## Computed mean nearest-neighbour distance and density of states near the Fermi level across films that contain nitrogen

The table below lists the mean nearest-neighbour distance and density of states near the Fermi level of 9 films that contain nitrogen. All values were calculated with LDA in Quantum ESPRESSO.

| crystal | crystal structure | film | mean nearest-neighbour distance (Å) | DOS within 0.2 eV of the Fermi level (states/eV per atom) |
|---|---|---|---|---|
| WMoN2(11-20) | P6_3/mmc | 7.0 Å | 2.090 | 0.57 |
| NbN(10-10) | NiAs type | 7.6 Å | 2.125 | 0.47 |
| TaNbN2(11-20) | P-6m2 | 7.3 Å | 2.116 | 0.51 |
| Hf2CN(10-10) | R-3m | 5.5 Å | 2.058 | 0.53 |
| Cu2IN(100) | I-4m2 | 3.5 Å | 1.924 | 0.86 |
| Mo2N(10-11) | R-3m | 12.2 Å | 2.081 | 0.62 |
| ZrHfN2(11-20) | P-6m2 | 6.2 Å | 2.114 | 0.60 |
| TiMoN2(11-20) | P-6m2 | 7.1 Å | 2.014 | 0.78 |
| Hf3CN2(10-10) | P-3m1 | 11.0 Å | 2.144 | 0.27 |

At 0.86 states/eV per atom, Cu2IN(100) tops the table in density of states near the Fermi level, while Hf3CN2(10-10) sits at the bottom with 0.27 states/eV per atom. Crystals with a larger mean nearest-neighbour distance tend to have a lower density of states near the Fermi level, though the trend has exceptions. A case that breaks the pattern is ZrHfN2(11-20). Its mean nearest-neighbour distance of 2.114 Å is larger than the 2.058 Å of Hf2CN(10-10), and yet its density of states near the Fermi level, at 0.60 states/eV per atom, is higher than the 0.53 states/eV per atom of Hf2CN(10-10). If you separate out the 3 crystals that contain hafnium, their mean density of states near the Fermi level comes to 0.47 states/eV per atom. The remaining crystals have a mean of 0.64 states/eV per atom.